For 12 iron-doped crystals, the substitution energy, distance to the site's neighbours and change in volume per atom were calculated with PET-OMat-S. The calculations were done in UPET. The table shows the results.

<table>
<tr><th>crystal</th><th>crystal structure</th><th>defect</th><th>substitution energy (eV)</th><th>mean distance to neighbours (Å)</th><th>change in volume (%)</th></tr>
<tr><td>Ge</td><td>P6_3/mmc</td><td>Fe-doped, cell of 48 atoms</td><td>1.968</td><td>2.399</td><td>-0.387</td></tr>
<tr><td>AlCu</td><td>R-3m</td><td>Fe-doped, cell of 32 atoms</td><td>0.152</td><td>2.662</td><td>-0.653</td></tr>
<tr><td>HfTiH4</td><td>R-3m</td><td>Fe-doped, cell of 24 atoms</td><td>1.972</td><td>1.869</td><td>-2.670</td></tr>
<tr><td>AlCo</td><td>WC type</td><td>Fe-doped, cell of 36 atoms</td><td>0.275</td><td>2.601</td><td>0.233</td></tr>
<tr><td>MnB2</td><td>P6/mmm</td><td>Fe-doped, cell of 24 atoms</td><td>0.689</td><td>2.252</td><td>-0.951</td></tr>
<tr><td>NiCu6Pt</td><td>P4/mmm</td><td>Fe-doped, cell of 32 atoms</td><td>1.271</td><td>2.578</td><td>-0.872</td></tr>
<tr><td>AlPt</td><td>P2_13</td><td>Fe-doped, cell of 32 atoms</td><td>1.776</td><td>2.571</td><td>-0.965</td></tr>
<tr><td>Pd3Ru3Re2</td><td>C2/m</td><td>Fe-doped, cell of 32 atoms</td><td>0.099</td><td>2.729</td><td>-0.387</td></tr>
<tr><td>AgPt3</td><td>Cu3Au type</td><td>Fe-doped, cell of 32 atoms</td><td>-0.977</td><td>2.766</td><td>-0.922</td></tr>
<tr><td>Co</td><td>hcp</td><td>Fe-doped, cell of 36 atoms</td><td>0.058</td><td>2.493</td><td>0.167</td></tr>
<tr><td>Zn3Hg2Se5</td><td>R3m</td><td>Fe-doped, cell of 30 atoms</td><td>1.433</td><td>2.477</td><td>-0.380</td></tr>
<tr><td>Rh</td><td>fcc</td><td>Fe-doped, cell of 27 atoms</td><td>-0.112</td><td>2.670</td><td>-0.725</td></tr>
</table>

Crystals with a higher substitution energy tend to have a smaller distance to the site's neighbours. This is a general trend and not a strict rule. One exception can be seen when Fe-doped AlCo is compared with Fe-doped Co. Fe-doped AlCo has the higher substitution energy, 0.275 eV against 0.058 eV. But its distance to the site's neighbours is larger, 2.601 Å against 2.493 Å. Of all crystals in the table, Fe-doped AgPt3 has the largest distance to the site's neighbours, at 2.766 Å. Fe-doped HfTiH4 has the smallest distance to the site's neighbours, at 1.869 Å.

Two conditions apply to the defects. They are neutral. Their energies are taken relative to the pure elements, with which atoms are exchanged.